## Films that contain nitrogen: minimum direct gap and surface energy

The table lists minimum direct gap and surface energy for 6 films that contain nitrogen. All values were calculated with PBEsol in VASP 6.6.1.

```
crystal,crystal structure,film,minimum direct gap (eV),surface energy (J/m²)
La4H3N3(100),P2/m,6.0 Å,1.8,0.78
AlBN2(11-20),R3m,5.7 Å,2.8,0.97
Sc2InN3(001),Immm,9.6 Å,0.7,2.70
LiZnN(110),half-Heusler,5.2 Å,0.7,1.22
Sc3Ga2N5(001),C2/m,9.8 Å,0.9,1.90
YSc2InN4(100),I-4m2,11.5 Å,1.0,1.06
```

The highest surface energy is that of Sc2InN3(001), at 2.70 J/m². The lowest surface energy is that of La4H3N3(100), at 0.78 J/m². Minimum direct gap and surface energy tend to move in opposite directions. Where the minimum direct gap is larger, the surface energy is mostly lower. An example that breaks the trend is AlBN2(11-20), whose minimum direct gap of 2.8 eV is larger than the 1.8 eV of La4H3N3(100), but whose surface energy of 0.97 J/m² is higher than the 0.78 J/m² of La4H3N3(100). Mean surface energy: 1.89 J/m² for the 3 crystals that contain scandium, 0.99 J/m² for the rest.